Below are density, volume per atom and formation energy of 19 crystals that contain tin. None of the values is measured. They were computed in SIESTA with PBEsol. The formula determines the mean atomic mass. No calculation was involved.

\begin{tabular}{lrrrr}
\hline
crystal & mean atomic mass (u) & density (g/cm³) & volume per atom (Å³) & formation energy (eV/atom) \\
\hline
NaSnBr2Cl (P4/mmm) & 67.4 & 3.122 & 35.9 & -1.20 \\
MgSnTe2 (P4/mmm) & 99.6 & 5.681 & 29.1 & -0.55 \\
Ca2SnPBr3 (P4/mmm) & 67.1 & 3.916 & 28.4 & -1.58 \\
In3Sn (Cmmm) & 115.8 & 7.313 & 26.3 & 0.00 \\
Si3Ge3Sn2 (Pm) & 67.4 & 4.523 & 24.8 & 0.08 \\
La3Au4Sn4 (Immm) & 152.7 & 10.393 & 24.4 & -0.75 \\
InAuSn (Cm) & 143.5 & 9.867 & 24.1 & -0.15 \\
InAu2SnSb (P3m1) & 149.8 & 10.376 & 24.0 & -0.02 \\
In7Au4Sn (P-43m) & 142.5 & 9.979 & 23.7 & -0.20 \\
AuSn (NiAs type) & 157.8 & 11.461 & 22.9 & -0.12 \\
InAgAuSn (P3m1) & 134.6 & 9.967 & 22.4 & -0.07 \\
SrTi2SnS6 (P4/mmm) & 49.4 & 3.923 & 20.9 & -1.28 \\
LiAuSn (P6\_3/mmc) & 107.5 & 9.319 & 19.2 & -0.43 \\
Si5Ge4Sn3C4 (Pm) & 52.2 & 5.087 & 17.0 & 0.38 \\
Pt7Sn (Fm-3m) & 185.5 & 19.715 & 15.6 & -0.18 \\
Ge2SnN4 (P2\_1/m) & 45.7 & 5.409 & 14.0 & -0.08 \\
Ni4CuAgSn2 (R3m) & 80.5 & 9.695 & 13.8 & 0.04 \\
Si2Ge3SnN8 (Pm) & 36.1 & 4.762 & 12.6 & -0.48 \\
Hf3SnO8 (C2/m) & 65.2 & 8.697 & 12.4 & -3.14 \\
\hline
\end{tabular}

The highest density belongs to Pt7Sn, at 19.715 g/cm³. The lowest belongs to NaSnBr2Cl, at 3.122 g/cm³. The mean atomic mass and the density tend to rise together. Crystals with a higher mean atomic mass mostly have a higher density.

NaSnBr2Cl and Ge2SnN4 form an exception. NaSnBr2Cl has a higher mean atomic mass (67.4 u against 45.7 u). Its density is lower all the same (3.122 g/cm³ against 5.409 g/cm³). NaSnBr2Cl is less dense than Ge2SnN4. This holds despite its heavier atoms. The volume per atom of NaSnBr2Cl is 35.9 Å³. For Ge2SnN4 it is 14.0 Å³. Since density is mean atomic mass divided by volume per atom, this explains the result. One more case is Ca2SnPBr3 against Si2Ge3SnN8. For mean atomic mass, Ca2SnPBr3 has 67.1 u and Si2Ge3SnN8 has 36.1 u. For density, Ca2SnPBr3 has 3.916 g/cm³ and Si2Ge3SnN8 has 4.762 g/cm³. Ca2SnPBr3 thus combines the higher mean atomic mass with the lower density. The atoms of Ca2SnPBr3 are heavier on average. Still, Ca2SnPBr3 is the less dense of the two. Its atoms take up more room: 28.4 Å³ per atom against 12.6 Å³ for Si2Ge3SnN8. Density is mean atomic mass over volume per atom. The larger volume therefore explains the result.